The table lists band gap and effective electron mass for 7 crystals that contain oxygen, calculated with PBE+rVV10L in VASP 6.6.1. Structure relaxation precedes these calculations and uses PBEsol.

```
crystal	structure	band gap (eV)	electron mass (mₑ)
SnO2	rutile	0.9	0.18
SrCaSn2O6	P4/mmm	1.6	0.21
HfCd2GeO6	R3	2.2	0.28
NaLiI2O6	Pc	2.2	0.83
La2Y2Sc3AlO12	P-4	3.3	0.91
La2YScO6	P4/mmm	1.9	0.94
Li3PO4	I4/mmm	2.6	1.06
```

As a rule, where the band gap is larger, the effective electron mass is larger too. Exceptions exist, among them HfCd2GeO6 and La2YScO6. The band gap of HfCd2GeO6 is larger (2.2 eV versus 1.9 eV), while its effective electron mass is smaller (0.28 mₑ versus 0.94 mₑ). The band gap is largest for La2Y2Sc3AlO12, at 3.3 eV, and smallest for SnO2, at 0.9 eV.